The table below lists the band gap and effective hole mass of 16 crystals that contain selenium, calculated with LAK in VASP 6.6.1. I should mention that the geometries were relaxed with r2SCAN before these calculations were done. The mean atomic mass is given by the formula alone, so it is not a calculated result.

```
crystal	structure	band gap (eV)	hole mass (mₑ)	mean atomic mass (u)
MnSe2O6	P2_1/c	2.03	2.72	34.32
Tl3SeO4F	I4/mcm	3.46	0.88	86.12
BaHgGeSe4	Ama2	1.82	0.80	103.78
CsLaSe2	R-3m	2.62	0.72	107.44
Li3AgSe2	R-3m	2.24	0.63	47.77
CsScSe2	R-3m	1.85	0.46	83.95
MgCd4HgSe6	Cm	1.29	0.35	95.70
Zr3HfSe8	Amm2	0.85	0.35	90.33
ZrSe2	Pca2_1	1.08	0.35	83.06
ZnCd5Se5S	Cm	1.50	0.35	87.86
Pb6SeS5	P-6m2	1.72	0.34	123.54
Cd4TeSe2S	Cm	1.02	0.33	95.91
ZrHf3Se8	P1	1.19	0.32	104.87
Zn8Te7Se	Pmm2	1.79	0.25	93.45
Pb6Te5Se	P-3m1	1.17	0.14	163.35
Ge4SnTe2Se3	I4mm	0.32	0.08	90.13
```

The smallest effective hole mass belongs to Ge4SnTe2Se3, at 0.08 mₑ. The largest belongs to MnSe2O6, at 2.72 mₑ. As a rule, a larger effective hole mass goes with a larger band gap in this table, with some exceptions. Compare Zr3HfSe8 and Zn8Te7Se: the effective hole mass is larger for Zr3HfSe8 (0.35 mₑ, against 0.25 mₑ), but the band gap is smaller (0.85 eV, against 1.79 eV). Some of these crystals exist only on paper, and calculations like these don't show which of them can actually be made.